**Calculated work function and surface energy of films that contain arsenic**

Below are work function and surface energy for 13 films that contain arsenic. These are calculated values, obtained with PBE in CP2K 2026.2.

```
crystal           crystal structure    film  work function (eV)  surface energy (J/m²)
Ta2AsP(11-20)                 P-6m2  10.1 Å               4.362                   2.26
CoNiAs2(001)                   Pnnm   5.4 Å               4.878                   1.17
TaSiAs(100)                  P4/nmm   3.5 Å               4.852                   1.51
LaNi2As2(100)                P4/nmm   4.3 Å               3.868                   0.87
RbRuMoAs2(100)                I-4m2   3.9 Å               4.062                   0.98
VAs(001)                       Pnma   9.4 Å               4.629                   1.69
TiAs(11-20)                P6_3/mmc   9.1 Å               4.115                   1.39
TaAsP(110)                     C2/m  12.3 Å               5.188                   1.40
Sb2As2Te3S3(010)               C2/m   6.0 Å               4.647                   0.29
GaAlAs2(110)                 P4/mmm   8.0 Å               4.755                   0.45
NbSiAs(100)                  P4/nmm   7.0 Å               4.575                   1.86
LaIr2As2(100)                P4/nmm   6.5 Å               3.933                   1.05
BaPtAs(001)                   P2_13  13.6 Å               3.190                   0.64
```

Knowing the work function of a crystal here says little about its surface energy. Compare VAs(001) (work function 4.629 eV, surface energy 1.69 J/m²) with Sb2As2Te3S3(010) (work function 4.647 eV, surface energy 0.29 J/m²). The work functions are close, the surface energies clearly differ. Of the crystals listed, 3 contain tantalum. Their mean surface energy is 1.72 J/m², against 1.04 J/m² for the others.